## The mean nearest-neighbour distance and surface energy of films with (010) faces that contain silicon

Below you will find 9 films with (010) faces that contain silicon. Their mean nearest-neighbour distance and surface energy were calculated with PET-OMat-S, and UPET was the program used.

| crystal | crystal structure | film | mean nearest-neighbour distance (Å) | surface energy (J/m²) |
|---|---|---|---|---|
| VCoSi(010) | Pnma | 7.1 Å | 2.3122 | 2.841 |
| NiIrSi2(010) | Pmc2_1 | 6.0 Å | 2.2965 | 2.561 |
| W3Si5Ge(010) | Fmm2 | 13.8 Å | 2.5619 | 2.050 |
| W2Si3Ge(010) | Amm2 | 9.1 Å | 2.5553 | 1.853 |
| HfSi(010) | Pnma | 7.5 Å | 2.5621 | 1.825 |
| Ni2SiGe(010) | Pmn2_1 | 10.5 Å | 2.3279 | 1.536 |
| Si2GeC(010) | Cm | 8.5 Å | 2.0042 | 0.989 |
| SrCaSi(010) | Pnma | 4.9 Å | 2.9833 | 0.456 |
| SiGeO4(010) | P2_12_12 | 4.7 Å | 1.6644 | 0.398 |

Within this table, knowing the mean nearest-neighbour distance of a crystal does not help to predict its surface energy in any clear way. The highest surface energy belongs to VCoSi(010), at 2.841 J/m². At the other end sits SiGeO4(010), whose surface energy of 0.398 J/m² is the lowest in the table.